The table lists the electron affinity, ionisation energy and minimum direct gap of 12 films that contain lead, calculated with r2SCAN in the unnamed code. The geometries were taken from a prior relaxation with PBEsol.

```
crystal,crystal structure,film,electron affinity (eV),ionisation energy (eV),minimum direct gap (eV)
Na2PbO2(010),P2_12_12_1,10.1 Å,1.6,4.13,2.59
Sn2Pb3Te4Se(100),I4mm,6.7 Å,4.1,4.29,0.46
Pb2SeS(10-10),R-3m,6.1 Å,4.2,4.38,0.37
Pb4TeSe2S(110),P4mm,12.3 Å,3.5,4.47,0.98
PbSe(110),rock salt,17.5 Å,3.8,4.76,0.92
SnPb4Se5(11-20),R-3m,4.3 Å,3.2,4.79,1.67
Pb5TeSeS3(11-20),R3m,8.6 Å,3.4,4.81,1.47
Ge3Pb(11-20),P3m1,4.2 Å,4.3,4.86,0.72
Pb3TeSeS(11-20),P3m1,8.7 Å,3.5,4.90,1.42
SiGe2Pb(11-20),P3m1,4.2 Å,4.5,5.01,0.56
ZrTiPb2O6(010),Amm2,16.0 Å,2.8,5.69,2.90
WPbS4(001),I4_1/a,7.8 Å,5.1,6.26,1.18
```

No crystal in the table exceeds ZrTiPb2O6(010) in minimum direct gap (2.90 eV), and none falls below Pb2SeS(10-10) (0.37 eV). Crystals with a larger electron affinity tend to have a smaller minimum direct gap. A deviation: WPbS4(001) has electron affinity 5.1 eV and minimum direct gap 1.18 eV, while Sn2Pb3Te4Se(100) has electron affinity 4.1 eV and minimum direct gap 0.46 eV. Although the electron affinity of WPbS4(001) is larger, its minimum direct gap is larger. Another exception concerns SiGe2Pb(11-20) and Pb2SeS(10-10). Although SiGe2Pb(11-20) has a larger electron affinity than Pb2SeS(10-10) (4.5 eV against 4.2 eV), its minimum direct gap is larger: 0.56 eV against 0.37 eV.